Table of density, band gap and mean nearest-neighbour distance for crystals of two elements

For 10 crystals of two elements the calculated density, band gap and mean nearest-neighbour distance are given below. The calculations used PBE+D3 and were run in SIESTA. The mean atomic mass is fixed by the formula and is not an output of the calculations.

```
crystal          mean atomic mass (u)  density (g/cm³)  band gap (eV)  mean nearest-neighbour distance (Å)
AgI (rock salt)                117.39            6.872            0.8                                 3.05
InSe (C2/m)                     96.90            5.931            0.7                                 2.72
CdCl2 (R-3m)                    61.10            4.043            3.5                                 2.67
CuI (P3m1)                      95.22            5.783            1.8                                 2.66
MgSe (wurtzite)                 51.64            3.239            2.7                                 2.58
ZnSe (wurtzite)                 72.18            5.142            1.5                                 2.47
MgS (P6_3mc)                    28.18            2.034            3.5                                 2.46
GeSe2 (Ibam)                    76.86            4.438            0.5                                 2.43
CdP2 (I4_122)                   58.12            4.311            0.6                                 2.37
AsF5 (I4/m)                     28.32            3.409            3.0                                 1.79
```

Broadly, a higher mean atomic mass comes with a larger mean nearest-neighbour distance in this table, although the pattern is not strict. Compare GeSe2 and MgSe: mean atomic mass 76.86 u and 51.64 u, mean nearest-neighbour distance 2.43 Å and 2.58 Å. Here the crystal with the higher mean atomic mass has the smaller mean nearest-neighbour distance, against the trend.

Of all entries, AgI shows the largest mean nearest-neighbour distance (3.05 Å) and AsF5 the smallest (1.79 Å). Although MgS and AsF5 share nearly the same mean atomic mass (28.18 u, 28.32 u), they differ clearly in mean nearest-neighbour distance (2.46 Å, 1.79 Å).